Calculated values of the volume per atom and density for 8 crystals that contain cobalt are collected in the table. The calculations used PBEsol in Quantum ESPRESSO. Only the formula is needed for the mean atomic mass, so it does not depend on the calculations.

```
crystal	structure	volume per atom (Å³)	density (g/cm³)	mean atomic mass (u)
Co2Ni4Pt3	C2/m	12.083	14.321	104
FeCo2Pt	P-6m2	12.075	12.680	92
La2Zn2CoNi7	P-6m2	14.247	8.532	73
Fe2Co3Ni3	P-4m2	10.569	9.124	58
CoPtRu2Si8	R3m	14.401	6.542	57
AlCoNi	P3m1	11.430	7.003	48
Al6CoCu2Ag	P3m1	14.800	5.114	46
CoNi2B3	C2/m	7.746	7.459	35
```

Looking at the density column, the highest value belongs to Co2Ni4Pt3 (14.321 g/cm³) and the lowest to Al6CoCu2Ag (5.114 g/cm³). A higher mean atomic mass mostly goes with a higher density in this table. Compare CoPtRu2Si8 with CoNi2B3. The mean atomic mass of CoPtRu2Si8 is higher (57 u against 35 u), while its density is lower (6.542 g/cm³ against 7.459 g/cm³). For CoPtRu2Si8, the mean atomic mass is higher than for CoNi2B3, yet the density is lower. This comes from the room each atom takes up, 14.401 Å³ against 7.746 Å³. With density equal to mean atomic mass over volume per atom, the volume wins.

Calculations of this kind do not show whether all of these crystals can be made, and some of them exist only on paper.